Calculated outward shift of the neighbours and maximum shift of a host atom for cadmium vacancies in crystals that contain tellurium

Calculations with PET-OMat-S in UPET gave the outward shift of the neighbours and maximum shift of a host atom of the 10 cadmium vacancies in crystals that contain tellurium listed here.

| crystal | crystal structure | defect | mean outward shift of neighbours (Å) | max. shift of a host atom (Å) |
|---|---|---|---|---|
| Cd5HgTe6 | P3m1 | Cd vacancy (site 5 of 5), cell of 35 atoms | -0.177 | 0.275 |
| Mg2ZnCd4HgTe8 | Imm2 | Cd vacancy, cell of 31 atoms | -0.201 | 0.334 |
| Mg3CdTe3Se | Pmm2 | Cd vacancy, cell of 31 atoms | -0.271 | 0.656 |
| Cd4TeSe2S | P3m1 | Cd vacancy (next to 3 S and 1 Se), cell of 31 atoms | -0.062 | 0.200 |
| Mg3Cd3Te5Se | P3m1 | Cd vacancy (site 2 of 3), cell of 35 atoms | -0.204 | 0.221 |
| MgCdTe2 | P3m1 | Cd vacancy, cell of 35 atoms | -0.199 | 0.217 |
| Cd4Hg2TeS5 | Cm | Cd vacancy (site 1 of 4), cell of 23 atoms | -0.040 | 0.210 |
| Zn2Cd3TeSe4 | Imm2 | Cd vacancy (next to 2 Se and 2 Te), cell of 29 atoms | -0.370 | 0.923 |
| ZnCd3Te2S2 | Cmm2 | Cd vacancy (site 1 of 2), cell of 31 atoms | -0.223 | 0.533 |
| CdTe | zinc blende | Cd vacancy, cell of 31 atoms | -0.246 | 0.246 |

The Cd vacancy in Cd4Hg2TeS5 had the largest outward shift of the neighbours in the table (-0.040 Å), and the Cd vacancy in Zn2Cd3TeSe4 had the smallest outward shift of the neighbours (-0.370 Å). A larger maximum shift of a host atom generally went together with a smaller outward shift of the neighbours. The Cd vacancy in Cd5HgTe6 was an exception when compared with the Cd vacancy in Mg3Cd3Te5Se. Its maximum shift of a host atom was larger, 0.275 Å against 0.221 Å, and yet its outward shift of the neighbours was larger, -0.177 Å against -0.204 Å. Another exception was found for the Cd vacancy in Mg2ZnCd4HgTe8 and the Cd vacancy in CdTe. The maximum shift of a host atom of the Cd vacancy in Mg2ZnCd4HgTe8, 0.334 Å, was larger than that of the Cd vacancy in CdTe, 0.246 Å, but the outward shift of the neighbours of the Cd vacancy in Mg2ZnCd4HgTe8, -0.201 Å, was larger than that of the Cd vacancy in CdTe, -0.246 Å. Averaged over the 3 crystals that contain sulfur, the outward shift of the neighbours was -0.108 Å. For the remaining crystals the mean was -0.238 Å.